All the values in the table below come from calculations, not measurements: PBE in CP2K 2026.2 was used to work out the lattice parameter a, density of states near the Fermi level and Fermi velocity of 13 crystals of the WC type.

```
crystal  a (Å)  DOS within 0.2 eV of the Fermi level (states/eV per atom)  mean Fermi velocity (×10⁵ m/s)
TiCo     2.879                                                       1.39                            2.18
YTe      4.113                                                       1.33                            2.76
TaCo     2.847                                                       1.29                            2.77
AuIr     2.791                                                       1.27                            3.47
NbRu     2.893                                                       1.20                            3.96
CoRh     2.664                                                       1.02                            3.77
AgMo     2.775                                                       0.75                            5.91
PtTe     4.064                                                       0.67                            4.59
AuPt     2.828                                                       0.56                            6.52
BiP      3.954                                                       0.48                            8.13
LiMg     3.134                                                       0.46                            9.02
GaP      3.631                                                       0.41                           10.23
SiC      2.858                                                       0.28                           10.88
```

In this table, the lattice parameter a and the density of states near the Fermi level show no clear relation to each other. If we pick out the 3 crystals that contain cobalt, their average lattice parameter a is 2.797 Å. For the others, it is 3.304 Å.